**Table of density, lattice parameter a and formation energy for crystals of space group P-31m that contain nitrogen**

Below are 6 crystals of space group P-31m that contain nitrogen with their density, lattice parameter a and formation energy. The values come from PBE calculations run in the unnamed plane-wave code.

```
crystal  density (g/cm³)  a (Å)  formation energy (eV/atom)
HfTi5N6            6.711  5.214                      -1.437
HfNb5N6            9.038  5.133                      -1.021
Ta2N              15.448  5.314                      -0.906
TiW5N6            14.404  4.936                      -0.429
ZrW5N6            14.423  4.999                      -0.374
HfW5N6            15.635  4.990                      -0.368
```

There is a broad trend in the table. A higher formation energy tends to go with a smaller lattice parameter a, though not in every case. Not every crystal fits. Ta2N has the higher formation energy (-0.906 eV/atom, against -1.437 eV/atom for HfTi5N6) but the larger lattice parameter a (5.314 Å, against 5.214 Å). The lattice parameter a shows no consistent direction along TiW5N6 4.936 Å, ZrW5N6 4.999 Å, HfW5N6 4.990 Å, where one element moves down its group.